## Sheets that contain zirconium: calculated ionisation energy, electron affinity and layer spacing

We compute the ionisation energy, electron affinity and layer spacing of 10 sheets that contain zirconium with r2SCAN+D3(BJ), using the unnamed code, and collect the results in the table below.

| crystal | form | ionisation energy (eV) | electron affinity (eV) | layer spacing (Å) |
|---|---|---|---|---|
| ZrHfSn2S8 | 2 layers | 6.922 | 5.317 | 5.9527 |
| ZrHf2TiS8 | 3 layers | 6.554 | 5.647 | 5.8427 |
| ZrSeS | 2 layers | 6.172 | 5.304 | 6.0827 |
| Zr3Hf2S10 | 2 layers | 6.736 | 5.263 | 5.8748 |
| ZrHfS4 | 3 layers | 6.722 | 5.269 | 5.8750 |
| ZrHf2Te2S4 | 2 layers | 5.784 | 5.066 | 6.4848 |
| Zr2HfSe6 | 2 layers | 5.929 | 5.129 | 6.2055 |
| Zr2TiSnN4Cl4 | 2 layers | 6.832 | 5.079 | 8.0525 |
| ZrSnS4 | 3 layers | 6.894 | 6.383 | 5.9162 |
| ZrS3 | 2 layers | 6.283 | 4.805 | 8.9276 |

A larger electron affinity mostly goes with a smaller layer spacing in this set. The trend does not hold for ZrHfSn2S8 and Zr3Hf2S10. Although the electron affinity of ZrHfSn2S8 is larger (5.317 eV against 5.263 eV), its layer spacing is larger (5.9527 Å against 5.8748 Å). ZrHf2Te2S4 and Zr2TiSnN4Cl4 have nearly the same electron affinity (5.066 eV and 5.079 eV) but clearly different layer spacing (6.4848 Å and 8.0525 Å).